## Table of surface energy and electron affinity for films with (11-20) faces that contain oxygen

We calculated the surface energy and electron affinity of 10 films with (11-20) faces that contain oxygen. The method was r2SCAN, and the program was the unnamed code.

| crystal | crystal structure | film | surface energy (J/m²) | electron affinity (eV) |
|---|---|---|---|---|
| CdSnO3(11-20) | R-3 | 8.2 Å | 1.296 | 5.36 |
| ZnCdO2(11-20) | P3m1 | 10.1 Å | 0.810 | 4.77 |
| Ga2CO(11-20) | R3m | 8.2 Å | 1.263 | 4.51 |
| MgTiO3(11-20) | R3c | 10.1 Å | 1.544 | 4.02 |
| MgZn3O4(11-20) | R3m | 8.1 Å | 1.242 | 3.81 |
| GaCuO2(11-20) | R-3m | 7.4 Å | 1.216 | 3.77 |
| LiNbO3(11-20) | R3c | 10.4 Å | 1.198 | 3.65 |
| MgSiO3(11-20) | R-3 | 7.1 Å | 1.571 | 2.69 |
| AlBiO3(11-20) | R3c | 5.4 Å | 0.944 | 2.33 |
| La2O3(11-20) | P-3m1 | 3.9 Å | 0.964 | 1.04 |

We see no clear link between the electron affinity and the surface energy in these data. CdSnO3(11-20) has the largest electron affinity in the table, 5.36 eV. La2O3(11-20) has the smallest, 1.04 eV.